## Results for point defects in crystals that contain arsenic: change in volume per atom and distance to the site's neighbours

We start with 7 point defects in crystals that contain arsenic. Their change in volume per atom and distance to the site's neighbours were calculated with r2SCAN in the unnamed plane-wave code, and the table shows the results.

| crystal | crystal structure | defect | change in volume (%) | mean distance to neighbours (Å) |
|---|---|---|---|---|
| AlIn5As6 | Cm | Sn-doped, cell of 24 atoms | 1.4 | 2.6528 |
| Al2Ga2As3P | P-4m2 | Se-doped, cell of 32 atoms | 1.0 | 2.5488 |
| LaOs4As12 | Im-3 | Ge-doped, cell of 34 atoms | 0.2 | 2.5573 |
| Ga3Sb2As | Cmc2_1 | 16.7% Si | 0.1 | 2.5678 |
| BeCdGe2As4 | I-4 | Ga-doped, cell of 40 atoms | -0.1 | 2.4693 |
| Y4As3F3 | P2/m | 16.7% O | -0.8 | 1.9876 |
| TlBAsP | R3m | 25% Ge | -1.7 | 2.2079 |

At one end of the range is Sn-doped AlIn5As6, whose distance to the site's neighbours is largest in the table at 2.6528 Å, and at the other end is Y4As3F3 with 16.7% O, whose distance to the site's neighbours is smallest, at 1.9876 Å. As a rule, though not without exceptions, the crystals whose change in volume per atom is larger also have a larger distance to the site's neighbours. Look at Se-doped Al2Ga2As3P and Ga3Sb2As with 16.7% Si to see that the rule is not strict: Se-doped Al2Ga2As3P has a larger change in volume per atom (1.0 % against 0.1 %), but a smaller distance to the site's neighbours (2.5488 Å against 2.5678 Å).